Computed values for crystals of space group Pm: band gaps

Using PySCF with WC, the band gaps were calculated for 10 crystals of space group Pm, and the results are gathered in the table. Before these calculations, all structures were relaxed with PBEsol. The mean atomic mass is included for reference. It follows from the formula and is not an outcome of the calculations.

| crystal | band gap (eV) | mean atomic mass (u) |
|---|---|---|
| GaAl3N4 | 3.51 | 25.84 |
| Si2GeC | 0.00 | 35.20 |
| GaAl3As4 | 1.08 | 56.29 |
| Al2Ga2InAs3P2 | 0.67 | 59.49 |
| Al2GaIn2As3P2 | 0.67 | 64.00 |
| Al4GaIn5As6P4 | 0.51 | 66.26 |
| Ga4SbAs2P | 0.00 | 72.68 |
| Al3GaSb4 | 0.47 | 79.71 |
| Ge4BiSb3Se10 | 0.00 | 91.92 |
| ZnCd3Te2SeS | 0.00 | 96.11 |

The band gap and the mean atomic mass tend to run counter to each other, with a larger band gap generally accompanied by a lower mean atomic mass. Not every crystal follows this pattern. Compare Al4GaIn5As6P4 and Si2GeC, whose band gap values are 0.51 eV and 0.00 eV, respectively. Although the band gap of Al4GaIn5As6P4 is larger, its mean atomic mass (66.26 u) is higher than that of Si2GeC (35.20 u). The mean band gap is 1.15 eV among the 6 crystals that contain aluminium and 0.00 eV among the rest.